This table lists electron affinity, ionisation energy and minimum direct gap for 13 films with (010) faces. All values were calculated with revTPSS in VASP 6.6.1. The crystal structures were relaxed with PBEsol before these calculations.

| crystal | crystal structure | film | electron affinity (eV) | ionisation energy (eV) | minimum direct gap (eV) |
|---|---|---|---|---|---|
| KCSN(010) | Pbcm | 13.1 Å | 1.64 | 5.984 | 4.43 |
| Y2Sc2InN5(010) | Immm | 7.0 Å | 2.87 | 3.581 | 0.84 |
| Pb5SeS4(010) | Immm | 8.9 Å | 3.47 | 4.369 | 0.90 |
| Mg2SnO4(010) | Pbam | 14.7 Å | 3.54 | 6.707 | 3.24 |
| Ga3In2SbAs4(010) | Cm | 4.2 Å | 3.59 | 5.097 | 1.67 |
| YTaO4(010) | P2_1/c | 7.4 Å | 3.80 | 7.427 | 3.65 |
| TaAlO4(010) | C2/c | 15.0 Å | 3.84 | 6.995 | 3.20 |
| GaHO2(010) | Pnma | 6.0 Å | 4.22 | 7.380 | 3.16 |
| In3Sb2P(010) | Imm2 | 20.1 Å | 4.25 | 4.569 | 0.32 |
| AlIn2N3(010) | Imm2 | 10.2 Å | 4.34 | 5.025 | 0.74 |
| Al3SbAs2(010) | Imm2 | 18.6 Å | 4.39 | 4.903 | 1.10 |
| Ta2O5(010) | Pmmn | 19.5 Å | 4.59 | 5.592 | 2.03 |
| Si2GeN4(010) | P2_1/m | 4.5 Å | 5.07 | 5.926 | 0.94 |

The ionisation energy ranges from 3.581 eV for Y2Sc2InN5(010) to 7.427 eV for YTaO4(010). Where the ionisation energy is higher, the minimum direct gap is usually larger too. Compare GaHO2(010) with KCSN(010). The ionisation energy of GaHO2(010), 7.380 eV, is higher than the 5.984 eV of KCSN(010). The minimum direct gap of GaHO2(010), 3.16 eV, is smaller than the 4.43 eV of KCSN(010). This goes against the tendency. In3Sb2P(010) and Y2Sc2InN5(010) are a further exception. In3Sb2P(010) has the higher ionisation energy, at 4.569 eV against 3.581 eV. Its minimum direct gap is still smaller, at 0.32 eV against 0.84 eV.